# Table of band gaps for crystals that contain strontium

This table holds calculated band gaps for 6 crystals that contain strontium. The method is HSE12, and the program is VASP. Structure relaxation was done separately, with HSE06. The column with the mean atomic mass needs no calculation. The formula fixes it.

```
crystal,mean atomic mass (u),band gap (eV)
SrBiAsS6 (P312),62.65,1.02
SrCa2SbN (P4/mmm),60.71,1.22
SrCa2AsN (P4/mmm),51.34,1.34
SrAs2S6 (P-31m),47.76,1.43
SrCa2PN (P4/mmm),42.55,1.46
Sr2NbAlO6 (P4/mmm),39.11,2.28
```

The band gap ranges from 1.02 eV for SrBiAsS6 up to 2.28 eV for Sr2NbAlO6. Rank the crystals by mean atomic mass, then by band gap: the second ranking is the first one reversed, exactly.